Table of substitution energy and distance to the site's neighbours for point defects in crystals that contain indium

I ran SevenNet-0 calculations in SevenNet for 21 point defects in crystals that contain indium, and the table collects their substitution energy and distance to the site's neighbours.

| crystal | crystal structure | defect | substitution energy (eV) | mean distance to neighbours (Å) |
|---|---|---|---|---|
| In2Ge2O7 | C2/m | Si-doped, cell of 33 atoms | −3.272 | 1.65 |
| Cs2NaInF6 | Fm-3m | Ca-doped, cell of 40 atoms | −2.941 | 2.31 |
| Ga3InO6 | R3 | Si-doped, cell of 40 atoms | −1.213 | 1.87 |
| In3SbAsN | P3m1 | Se-doped, cell of 24 atoms | −0.765 | 2.72 |
| AlGa2In2P5 | R3m | Hf-doped, cell of 30 atoms | −0.570 | 2.49 |
| InNi3 | Cu3Au type | Pt-doped, cell of 32 atoms | −0.463 | 2.71 |
| AlIn | R-3m | Ga-doped, cell of 32 atoms | −0.251 | 3.06 |
| InAgAu3 | P3m1 | Sn-doped, cell of 30 atoms | 0.130 | 3.11 |
| AlIn3B2Sb6 | C222 | Ge-doped, cell of 24 atoms | 0.136 | 2.15 |
| Al3GaIn2N6 | Cm | Zn-doped, cell of 36 atoms | 0.247 | 2.07 |
| InAs | zinc blende | Au-doped, cell of 32 atoms | 0.475 | 2.55 |
| In2S3 | R-3c | Bi-doped, cell of 40 atoms | 0.534 | 2.79 |
| In7As6P | R3 | Pb-doped, cell of 28 atoms | 0.608 | 2.82 |
| Al4GaInAs6 | C222 | Sb-doped, cell of 24 atoms | 0.670 | 2.65 |
| AlInCdO4 | Imma | Tl-doped, cell of 28 atoms | 1.324 | 2.27 |
| Sc2GaInN4 | I4/mmm | Cd-doped, cell of 32 atoms | 1.364 | 2.38 |
| ScIn3N4 | P-43m | As-doped, cell of 32 atoms | 1.460 | 2.57 |
| GaInSb2 | P-4m2 | Ru-doped, cell of 32 atoms | 1.552 | 2.58 |
| Al3GaInN5 | R3m | Pb-doped, cell of 40 atoms | 1.829 | 2.19 |
| AlInS3 | R32 | Hg-doped, cell of 30 atoms | 2.570 | 2.94 |
| Sc2AlInN4 | I4/mmm | Si-doped, cell of 32 atoms | 6.133 | 2.51 |

In this set, substitution energy and distance to the site's neighbours do not seem to be related in any clear way.

The defects are neutral, and their energies are for atoms exchanged with the pure elements.